This page collects ionisation energy, band gap and electron affinity for 14 films that contain arsenic. All values come from r2SCAN+D3(BJ) calculations in VASP. We relax the crystal structures with PBE before these calculations.

| crystal | crystal structure | film | ionisation energy (eV) | band gap (eV) | electron affinity (eV) |
|---|---|---|---|---|---|
| Li3As(11-20) | P6/mmm | 4.5 Å | 3.5 | 1.3 | 2.1 |
| TlAs(110) | – | 9 Å, As at the surface | 4.9 | 0.4 | 4.5 |
| In2SbAs(110) | – | 9 Å, As at the surface | 4.9 | 0.8 | 4.2 |
| Tl2AsP(110) | – | 9 Å, P at the surface | 5.1 | 0.5 | 4.6 |
| BAs(110) | zinc blende | 20.4 Å | 5.3 | 0.6 | 4.7 |
| In2AsP(100) | Pmn2_1 | 8.6 Å | 5.3 | 1.3 | 4.0 |
| Al4SbAsP2(11-20) | R3m | 6.1 Å | 5.3 | 0.3 | 5.0 |
| AlGaInAs3(11-20) | P3m1 | 8.3 Å | 5.4 | 1.5 | 3.9 |
| Ga3SbAsP(010) | Cm | 4.1 Å | 5.4 | 1.7 | 3.7 |
| AlBSbAs(11-20) | R3m | 3.9 Å | 5.5 | 1.5 | 4.0 |
| AlIn2AsP2(11-20) | P3m1 | 10.4 Å | 5.5 | 1.4 | 4.1 |
| AlAs(10-10) | wurtzite | 10.5 Å | 5.6 | 1.9 | 3.7 |
| Al3AsP2(100) | I-4m2 | 9.9 Å | 5.8 | 1.2 | 4.6 |
| Al2GaAs2N(100) | Imm2 | 3.8 Å | 5.9 | 2.6 | 3.4 |

The table places Al4SbAsP2(11-20) at one end of the electron affinity range, with 5.0 eV, and Li3As(11-20) at the other, with 2.1 eV. As a rule, where the electron affinity is larger, the band gap is smaller. One departure is seen for AlGaInAs3(11-20), whose electron affinity of 3.9 eV is larger than the 2.1 eV of Li3As(11-20), while its band gap of 1.5 eV is larger than the 1.3 eV of Li3As(11-20).